We calculated the isotopically pure lattice thermal conductivity at 300 K, c-axis thermal expansion coefficient at 300 K and elastic constant C33 for 6 crystals of space group P6_3/mmc with PBEsol in Quantum ESPRESSO 7.5. The results are given in the table.

```
crystal,"lattice thermal conductivity at 300 K, single isotopes (W/(m K))",c-axis thermal expansion coefficient at 300 K (×10⁻⁶/K),C33 (GPa)
LiO,6,22,181
NaNbSe2,9,19,114
ScAuO2,11,-4,388
NaNbS2,14,17,144
NaNbO2,31,14,299
Si,103,2,211
```

In this set, the isotopically pure lattice thermal conductivity at 300 K ranged from 6 W/(m K) for LiO to 103 W/(m K) for Si. As a rule, though not without exceptions, the crystals with the larger c-axis thermal expansion coefficient at 300 K were those with the lower isotopically pure lattice thermal conductivity at 300 K. Comparing NaNbO2 with ScAuO2 gave a counterexample. The c-axis thermal expansion coefficient at 300 K of NaNbO2, 14 ×10⁻⁶/K, was larger than that of ScAuO2, -4 ×10⁻⁶/K, whereas its isotopically pure lattice thermal conductivity at 300 K, 31 W/(m K), was higher than the 11 W/(m K) found for ScAuO2. Along the series NaNbO2 31 W/(m K), NaNbS2 14 W/(m K), NaNbSe2 9 W/(m K), where one element moved down its group, the isotopically pure lattice thermal conductivity at 300 K dropped steadily.